### Volume per atom and density of crystals of three elements from calculation

We calculated the volume per atom and density of 15 crystals of three elements using SevenNet-l3i5 as implemented in SevenNet 0.13.0, and the results are collected in the following table. The mean atomic mass given in the table follows from the composition alone and does not depend on the calculations.

```
crystal,structure,volume per atom (Å³),mean atomic mass (u),density (g/cm³)
FeCo2Se4,C2/m,16.7,69.9,7.0
FeMoB2,Pmc2_1,9.4,43.4,7.7
ScBN2,Pmmn,9.9,20.9,3.5
Si3Sn6Pb,Cm,31.6,100.4,5.3
SrNbO3,P4/mbm,13.6,45.7,5.6
ZrTi3Si8,Amm2,15.0,38.3,4.2
ZrGeO4,Pc,11.0,38.0,5.7
NiPdPt2,Pmmm,14.5,138.8,15.9
HfNbC2,R-3m,11.9,73.9,10.3
NaInSe2,R-3m,24.8,73.9,5.0
TaNbSe5,I4mm,42.2,95.5,3.8
ZrTa4C5,R-3m,11.6,87.5,12.5
Nb2CN,Pmmm,11.3,53.0,7.8
Cu3Pd3Si2,Pmmm,13.3,70.8,8.9
Li2ZrO3,C2/c,10.5,25.5,4.0
```

The volume per atom is largest for TaNbSe5 (42.2 Å³) and smallest for FeMoB2 (9.4 Å³). Across the table, the volume per atom generally follows the mean atomic mass: where the mean atomic mass is higher, the volume per atom is usually larger too.

Not all pairs follow the trend. For ZrTa4C5, the mean atomic mass is higher than for ZrTi3Si8 (87.5 u against 38.3 u), while the volume per atom of ZrTa4C5 (11.6 Å³) is smaller than that of ZrTi3Si8 (15.0 Å³). Averaged over the 3 crystals that contain selenium, the volume per atom is 27.9 Å³, compared with 13.6 Å³ for the others.